# Calculated band gap and mean nearest-neighbour distance for crystals that contain scandium

Each row is one of 9 crystals that contain scandium, and the columns give the band gap and mean nearest-neighbour distance. The numbers are calculated, using LDA as implemented in CP2K 2026.2.

| crystal | band gap (eV) | mean nearest-neighbour distance (Å) |
|---|---|---|
| LaScO3 (P3m1) | 3.529 | 2.1660 |
| ScN (P4_2/mnm) | 1.886 | 2.0680 |
| ScAl2N3 (P-3m1) | 1.980 | 1.9703 |
| ScBSe3 (I-4m2) | 0.000 | 2.2825 |
| ScIn2SbP2 (P-6m2) | 0.000 | 2.6466 |
| ScAl2InSe6 (Cm) | 0.936 | 2.4827 |
| ScAl3N4 (Pm-3m) | 1.873 | 2.0748 |
| ScBSb2 (P3m1) | 0.000 | 2.3819 |
| ScGeBiTe4 (I-4m2) | 0.000 | 2.8953 |

Group the crystals into those that contain nitrogen, 3 of them, and the others. The mean band gap is 1.913 eV for the first group and 0.744 eV for the second. Roughly speaking, the crystals with the larger mean nearest-neighbour distance are the ones with the smaller band gap, though there are exceptions. One pair that breaks the pattern is LaScO3 and ScN. The mean nearest-neighbour distance of LaScO3 is 2.1660 Å and that of ScN is 2.0680 Å, yet the band gap of LaScO3, 3.529 eV, is larger than the 1.886 eV of ScN. The same thing happens with ScAl2InSe6 and ScBSe3. ScAl2InSe6 has a larger mean nearest-neighbour distance than ScBSe3 (2.4827 Å versus 2.2825 Å), and still its band gap is larger, 0.936 eV compared with 0.000 eV.